Maximum atomic spin moment, density of states near the Fermi level and work function of films with (10-10) faces

For 9 films with (10-10) faces, the maximum atomic spin moment, density of states near the Fermi level and work function given below were obtained from LDA calculations carried out in SIESTA 5.4.2. Prior to these calculations, all structures were relaxed with PBE.

```
crystal         crystal structure    film  max. spin moment of an atom (μB)  DOS within 0.2 eV of the Fermi level (states/eV per atom)  work function (eV)
MnZnTe2(10-10)              P-3m1  14.2 Å                               4.4                                                      0.428                 5.0
MnTe(10-10)             NiAs type   7.3 Å                               4.0                                                      0.712                 4.8
MnFeTe2(10-10)              P-3m1  10.8 Å                               3.8                                                      1.014                 4.8
CrSb(10-10)             NiAs type  10.4 Å                               3.3                                                      0.497                 5.0
FeNi(10-10)                  R-3m   4.4 Å                               2.9                                                      1.206                 4.7
Fe2Si(10-10)                P-3m1  13.6 Å                               2.5                                                      0.775                 4.7
FeTe(10-10)             NiAs type  10.7 Å                               2.3                                                      1.245                 4.8
FeGe(10-10)                P6/mmm  14.3 Å                               2.2                                                      0.770                 4.5
CoAg(10-10)                  R-3m   5.5 Å                               1.8                                                      1.338                 4.7
```

A larger maximum atomic spin moment is, for most entries, accompanied by a larger work function. This does not apply to every pair. MnTe(10-10) has a larger maximum atomic spin moment than CrSb(10-10) (4.0 μB and 3.3 μB) and nevertheless a smaller work function (4.8 eV and 5.0 eV).